### Crystals that contain selenium: mean nearest-neighbour distance, density and net spin moment per atom

The table lists the mean nearest-neighbour distance, density and net spin moment per atom of 19 crystals that contain selenium, all calculated with PBE in VASP 6.6.1.

| crystal | mean nearest-neighbour distance (Å) | density (g/cm³) | net moment per atom (μB) |
|---|---|---|---|
| ErTlTeSe (R3m) | 3.070 | 7.481 | 0.69 |
| NiSe (rock salt) | 2.497 | 7.343 | 0.00 |
| CoNiSeS (P3m1) | 2.382 | 6.758 | 0.08 |
| TaVTeSe7 (P1) | 2.630 | 6.475 | 0.05 |
| MnCdSe2 (R-3m) | 2.761 | 6.188 | 0.00 |
| Mn6TeSe5 (R32) | 2.640 | 5.924 | 0.00 |
| TiCrSe2 (P-3m1) | 2.622 | 5.922 | 0.96 |
| FeCu2SnSe4 (Fmm2) | 2.449 | 5.438 | 0.00 |
| Cd4Fe2Te3Se3 (Pm) | 2.633 | 5.384 | 0.66 |
| MnGe3Se3S (R3m) | 2.742 | 5.258 | 0.62 |
| Mn3SeO6 (R-3) | 1.997 | 4.981 | 1.30 |
| Fe3Se2S (P3m1) | 2.291 | 4.958 | 1.06 |
| MnCdSe2 (P3m1) | 2.585 | 4.861 | 1.25 |
| Y2MnSe4 (spinel) | 2.652 | 4.673 | 0.71 |
| Mn3CdSe4 (P3m1) | 2.576 | 4.565 | 1.88 |
| Mn2TeSe (P-4m2) | 2.623 | 4.525 | 2.48 |
| MnSe (wurtzite) | 2.571 | 4.245 | 2.50 |
| Mn2SeSO8 (Amm2) | 1.666 | 3.666 | 0.83 |
| MgMn5Se3S3 (P3m1) | 2.481 | 3.595 | 2.08 |

Averaged over the 11 crystals that contain manganese, the net spin moment per atom comes to 1.24 μB. For the remaining crystals the mean is 0.44 μB. On the whole, the density is lower where the net spin moment per atom is larger, although the rule is not strict. ErTlTeSe and FeCu2SnSe4 provide a counterexample. The net spin moment per atom of ErTlTeSe is larger (0.69 μB against 0.00 μB), but the density of ErTlTeSe is higher (7.481 g/cm³ against 5.438 g/cm³).